# A look at maximum zone-centre phonon frequency without LO shift and formation energy in crystals of space group C2/m

The following table brings together 10 crystals of space group C2/m, with maximum zone-centre phonon frequency without LO shift and formation energy for each, as calculated with PBEsol in the program VASP 6.6.1.

\begin{tabular}{lrr}
\hline
crystal & max. phonon at Γ, no LO shift (cm⁻¹) & formation energy (eV/atom) \\
\hline
Al5Ag & 302.62 & -0.0064 \\
SiGe3 & 458.53 & 0.0218 \\
ZrHf3N4 & 534.75 & -1.9830 \\
HfGeO4 & 913.04 & -2.6280 \\
NaTlSb2Se4 & 176.83 & -0.4852 \\
PbGeO3 & 696.54 & -1.4323 \\
Rb2CuAuO2 & 606.91 & -0.9023 \\
Y2ScInN4 & 568.70 & -1.3876 \\
W3Si4Ge2 & 413.03 & -0.2889 \\
Tl2BiSbS4 & 238.55 & -0.3818 \\
\hline
\end{tabular}

The formation energy and the maximum zone-centre phonon frequency without LO shift tend to pull in opposite directions: where the formation energy is higher, the maximum zone-centre phonon frequency without LO shift is usually lower. SiGe3 and NaTlSb2Se4 go against the tendency: SiGe3 has the higher formation energy of the two (0.0218 eV/atom against −0.4852 eV/atom), while its maximum zone-centre phonon frequency without LO shift is higher (458.53 cm⁻¹ against 176.83 cm⁻¹). Taken as a group, the 3 crystals that contain oxygen reach an average formation energy of −1.6542 eV/atom, whereas the rest average −0.6444 eV/atom. Whether all of these crystals can be produced is a question such calculations leave open. Some of them are, for now, purely hypothetical.